Below are 9 crystals of four elements. Their densities of states at the Fermi level were calculated with LDA. The program was GPAW. The crystal structures were relaxed beforehand with PBEsol. The mean atomic mass is not a result of the calculations. It follows from the formula.

```
crystal	structure	DOS at the Fermi level (states/eV per atom)	mean atomic mass (u)
NbMnGaCo	F-43m	0.116	69
InBSbN	P3m1	0.139	65
GaInSbN	P3m1	0.240	80
NbMnTlCo	F-43m	0.345	103
NiCuAg4Sn2	P-4m2	0.373	99
InTlSbN	P3m1	0.443	114
LaYPt4Si4	P4mm	0.521	112
Nb3Co3SiGe2	P-62m	1.014	70
Y2MnCoPb2	P-4m2	1.377	118
```

Y2MnCoPb2 has the highest density of states at the Fermi level, with 1.377 states/eV per atom. NbMnGaCo has the lowest, with 0.116 states/eV per atom. Crystals with a higher mean atomic mass mostly have a higher density of states at the Fermi level as well. Compare NbMnTlCo with Nb3Co3SiGe2. NbMnTlCo has a mean atomic mass of 103 u, Nb3Co3SiGe2 one of 70 u. Still, NbMnTlCo has a lower density of states at the Fermi level, with 0.345 states/eV per atom against 1.014 states/eV per atom. 4 crystals in the table contain cobalt. Their mean density of states at the Fermi level is 0.713 states/eV per atom. The mean for the others is 0.343 states/eV per atom.